For 13 mercury-doped crystals, we compute the substitution energy, change in volume per atom and distance to the site's neighbours with PBEsol, using the unnamed code, and collect the results in the table below.

```
crystal       crystal structure                      defect  substitution energy (eV)  change in volume (%)  mean distance to neighbours (Å)
AuPt                    WC type  Hg-doped, cell of 36 atoms                    -0.212                  0.30                             2.84
In2Au              antifluorite  Hg-doped, cell of 24 atoms                     0.341                  0.07                             2.88
ZnCu2SiTe4                I-42m  Hg-doped, cell of 32 atoms                     0.478                  1.31                             2.79
Zn4CdTe4Se                 Imm2  Hg-doped, cell of 50 atoms                     0.595                  0.09                             2.73
AlGaIn2Sb3As                 Cm  Hg-doped, cell of 32 atoms                     0.682                 -0.61                             2.72
TiNbAl12W2               I4/mmm  Hg-doped, cell of 32 atoms                     0.746                  0.90                             2.83
CdSe                zinc blende  Hg-doped, cell of 32 atoms                     0.748                  0.18                             2.65
GaAgTe2                   I-42d  Hg-doped, cell of 32 atoms                     0.845                  0.84                             2.79
Mg3Zn3SeS5                 P3m1  Hg-doped, cell of 36 atoms                     1.196                  1.46                             2.59
Al3Ni2                    P-3m1  Hg-doped, cell of 30 atoms                     1.401                  1.45                             2.73
AlAgS2                     P3m1  Hg-doped, cell of 36 atoms                     3.559                  1.99                             2.66
Na2Be2O3                 P2_1/c  Hg-doped, cell of 28 atoms                     4.271                  3.46                             2.44
SiB3                       Imma  Hg-doped, cell of 64 atoms                     5.614                  2.86                             2.22
```

The distance to the site's neighbours and the substitution energy mostly move in opposite directions: a larger distance to the site's neighbours usually comes with a lower substitution energy. Hg-doped GaAgTe2 does not follow this trend. Its distance to the site's neighbours is larger than that of Hg-doped AlGaIn2Sb3As (2.79 Å against 2.72 Å), but its substitution energy is higher (0.845 eV against 0.682 eV). At 5.614 eV, the substitution energy of Hg-doped SiB3 is the highest substitution energy in the table. The lowest substitution energy belongs to Hg-doped AuPt, with -0.212 eV.